Below are 17 films that contain silicon with their minimum direct gap, ionisation energy and electron affinity. All values come from PBE calculations run in Quantum ESPRESSO. All calculations start from structures relaxed with PBEsol.

```
crystal           crystal structure                              film  minimum direct gap (eV)  ionisation energy (eV)  electron affinity (eV)
Zr3Si3Se4O8(001)                  –            8 Å, Se at the surface                      0.8                     4.7                     4.4
SiGe(110)               zinc blende                  17.7 Å, H-capped                      0.8                     4.4                     3.6
HfSiC2(11-20)                   R3m                             6.6 Å                      0.9                     3.8                     2.9
Si3F(111)                         –   9 Å, H-capped, F at the surface                      1.3                     6.6                     5.7
Si5Sn(11-20)                   P3m1                   5.9 Å, H-capped                      1.5                     4.8                     3.4
Si3Br(111)                        –  9 Å, H-capped, Br at the surface                      1.5                     5.3                     4.4
Si3Cl(111)                        –  9 Å, H-capped, Cl at the surface                      1.5                     5.7                     4.8
Zr3Si3S4O8(001)                   –             8 Å, S at the surface                      1.6                     6.0                     4.7
Si3H(111)                         –   9 Å, H-capped, H at the surface                      1.8                     4.8                     3.7
Si3N4(0001)                       –             7 Å, N at the surface                      2.0                     5.8                     3.8
Si2SeO3(0001)                     –            7 Å, Se at the surface                      2.4                     6.4                     4.0
Si2SO3(0001)                      –             7 Å, S at the surface                      2.9                     7.1                     4.2
SiC(10-10)                 wurtzite                   5.3 Å, H-capped                      3.5                     5.1                     1.7
SiO2(0001)                   P3_221                             5.4 Å                      3.6                     8.3                     4.8
Si2N2O(110)                       –             9 Å, N at the surface                      3.9                     6.7                     3.0
ZrSiO4(001)                       –             8 Å, O at the surface                      4.2                     7.4                     3.2
Al2SiO5(001)                   Cmcm                            13.6 Å                      5.0                     7.8                     2.8
```

The ionisation energy mostly follows the minimum direct gap. A crystal whose minimum direct gap is larger usually also has a higher ionisation energy. SiC(10-10) and Si3F(111) break the pattern. SiC(10-10) has the larger minimum direct gap, 3.5 eV to 1.3 eV, but its ionisation energy is lower, 5.1 eV to 6.6 eV.

Across the table the ionisation energy ranges from 3.8 eV for HfSiC2(11-20) to 8.3 eV for SiO2(0001). Crystals that contain oxygen (8 of them) average 6.8 eV in ionisation energy, compared with 5.1 eV for the remaining entries.